For 16 crystals that contain oxygen, the band gaps were calculated with FLEUR MaX-R8.1 at the WC level. The results are given in the table. The calculations were based on structures relaxed in advance with PBEsol. Unlike the other quantities, the mean atomic mass follows from the composition alone and was not obtained from the calculations. Band gaps calculated with WC are usually smaller than measured ones.

```
crystal            mean atomic mass (u)  band gap (eV)
AlGaHg2O4 (P-3m1)                    70          0.000
La2O3 (P-4m2)                        65          2.189
SrHfO3 (I4/mcm)                      63          4.091
SrHfO3 (P4mm)                        63          3.731
CdSnO3 (Pnma)                        56          0.907
SnO2 (P4_2/nmc)                      50          0.889
Y2Mo2O7 (Fd-3m)                      44          0.000
ZrO2 (Pca2_1)                        41          3.856
ZrO2 (fluorite)                      41          3.360
ZnO (P4_2/mnm)                       41          0.708
Y2Ge2O7 (Fd-3m)                      40          3.327
ZrSiGe2O8 (P2/m)                     33          1.579
Li4NiRu3O8 (R-3m)                    32          0.000
SiGeO4 (Pmn2_1)                      27          2.953
TiO2 (I4_1/amd)                      27          2.092
Al2O3 (Pbcn)                         20          5.519
```

Within this table, the mean atomic mass shows no recognisable trend with the band gap.